The maximum shift of a host atom and maximum gap near the Fermi level of zinc vacancies

Calculations with r2SCAN in VASP 6.6.1 give the maximum shift of a host atom and maximum gap near the Fermi level of the 9 zinc vacancies listed in the table below.

```
crystal,crystal structure,defect,max. shift of a host atom (Å),max. gap near the Fermi level (eV)
ZnGeP2,I-42d,"Zn vacancy, cell of 31 atoms",0.132,1.405
MgZn2O3,P-3m1,"Zn vacancy, cell of 23 atoms",0.138,2.785
K4ZnP2,R-3m,"Zn vacancy, cell of 27 atoms",1.737,0.998
Zn3SiGe2N6,C2/m,"Zn vacancy (site 1 of 2), cell of 35 atoms",0.167,2.002
Zn6Te5Se,P31m,"Zn vacancy (site 3 of 3), cell of 35 atoms",0.152,1.628
ScZnInO4,R3m,"Zn vacancy, cell of 27 atoms",0.334,1.900
Zn2BeS3,P3m1,"Zn vacancy (site 1 of 2), cell of 23 atoms",0.120,3.452
MgZn5O6,C222,"Zn vacancy (site 2 of 3), cell of 23 atoms",0.251,1.457
K4ZnAsP,R3m,"Zn vacancy, cell of 27 atoms",1.673,0.828
```

The maximum shift of a host atom spans a range from 0.120 Å for the Zn vacancy in Zn2BeS3 up to 1.737 Å for the Zn vacancy in K4ZnP2. Crystals with a larger maximum shift of a host atom tend to have a smaller maximum gap near the Fermi level, though the rule is not without exceptions. Exceptions exist, and the Zn vacancy in Zn3SiGe2N6 and the Zn vacancy in ZnGeP2 provide one. Although the Zn vacancy in Zn3SiGe2N6 has the larger maximum shift of a host atom of the two, 0.167 Å against 0.132 Å, its maximum gap near the Fermi level of 2.002 eV is larger than that of the Zn vacancy in ZnGeP2, 1.405 eV. It is useful to split the table. The 3 crystals that contain phosphorus average 1.181 Å in maximum shift of a host atom, while the others average 0.194 Å.